CP2K 2026.2 calculations at the LDA level gave the substitution energy and distance to the site's neighbours of 14 cadmium-doped crystals shown in the table.

| crystal | crystal structure | defect | substitution energy (eV) | mean distance to neighbours (Å) |
|---|---|---|---|---|
| GaTe | P6_3/mmc | Cd-doped, cell of 32 atoms | 0.680 | 2.6902 |
| In2SnBi2 | C2/m | Cd-doped, cell of 30 atoms | 0.139 | 2.9471 |
| AlF3 | R-3c | Cd-doped, cell of 32 atoms | 9.937 | 2.0892 |
| ZnInAsSe | R3m | Cd-doped, cell of 28 atoms | 0.095 | 2.6444 |
| BiSb5Te6Se3 | Cm | Cd-doped, cell of 30 atoms | 0.027 | 2.9276 |
| GaInSb2 | P3m1 | Cd-doped, cell of 36 atoms | 0.427 | 2.7311 |
| GaInSbP | P3m1 | Cd-doped, cell of 36 atoms | 0.075 | 2.6389 |
| AlGaBiAs | R3m | Cd-doped, cell of 28 atoms | 0.589 | 2.7065 |
| GeSb2Te4 | R-3m | Cd-doped, cell of 28 atoms | -0.287 | 2.9808 |
| GaS | P6_3/mmc | Cd-doped, −2.25% biaxial strain in the (0001) plane, cell of 32 atoms | 1.706 | 2.4653 |
| BiIO | P4/nmm | Cd-doped, cell of 24 atoms | 1.207 | 2.3390 |
| CaF2 | fluorite | Cd-doped, cell of 48 atoms | 5.693 | 2.3240 |
| GeSb2Te3S | R3m | Cd-doped, cell of 28 atoms | -0.331 | 3.0018 |
| AlSb | Pa-3 | Cd-doped, cell of 32 atoms | 0.396 | 2.7816 |

- The distance to the site's neighbours and the substitution energy tend to change in opposite directions: crystals with a larger distance to the site's neighbours mostly have a lower substitution energy.
- The trend is broken by Cd-doped GaInSb2 and Cd-doped GaInSbP. With 2.7311 Å, Cd-doped GaInSb2 has a larger distance to the site's neighbours than Cd-doped GaInSbP with 2.6389 Å, but the substitution energy of Cd-doped GaInSb2 (0.427 eV) is higher than that of Cd-doped GaInSbP (0.075 eV).
- The same kind of exception occurs for Cd-doped AlGaBiAs and Cd-doped ZnInAsSe. Although Cd-doped AlGaBiAs has the larger distance to the site's neighbours of the two (2.7065 Å against 2.6444 Å), its substitution energy is higher: 0.589 eV against 0.095 eV.
- The distance to the site's neighbours is largest for Cd-doped GeSb2Te3S (3.0018 Å) and smallest for Cd-doped AlF3 (2.0892 Å).

The energies listed are for neutral defects, where atoms are exchanged with the pure elements.